## Crystals of space group P4/mmm: longitudinal speed of sound, density, volume per atom and Young's modulus

Each row is one of 9 crystals of space group P4/mmm. The columns give the longitudinal speed of sound, density, volume per atom and Young's modulus. These are calculated values, obtained with PET-MAD-S 1.6 in UPET.

| crystal | longitudinal speed of sound (km/s) | density (g/cm³) | volume per atom (Å³) | Young's modulus (GPa) |
|---|---|---|---|---|
| Cs2AgAsCl6 | 3.45 | 3.829 | 28.7 | 35.34 |
| Ge2TeSe | 4.22 | 5.929 | 24.6 | 91.50 |
| LiBi | 2.63 | 7.527 | 23.8 | 31.56 |
| La2MgTlAg4 | 2.82 | 8.190 | 23.8 | 18.73 |
| In2Ru | 4.65 | 8.595 | 21.3 | 146.06 |
| AuPt | 3.34 | 19.753 | 16.5 | 101.78 |
| HfPdGe2 | 3.85 | 10.894 | 16.4 | 101.41 |
| Ti4Al5Ag | 6.41 | 4.476 | 16.1 | 146.43 |
| TiNbC2 | 8.75 | 6.348 | 10.8 | 433.94 |

TiNbC2 has the highest longitudinal speed of sound in the table, 8.75 km/s. LiBi has the lowest longitudinal speed of sound, 2.63 km/s. Sorting by longitudinal speed of sound roughly sorts by Young's modulus too. Crystals with a higher longitudinal speed of sound mostly have a higher Young's modulus. Compare Ge2TeSe and AuPt. Ge2TeSe has the higher longitudinal speed of sound, 4.22 km/s against 3.34 km/s. But its Young's modulus is lower, 91.50 GPa against 101.78 GPa.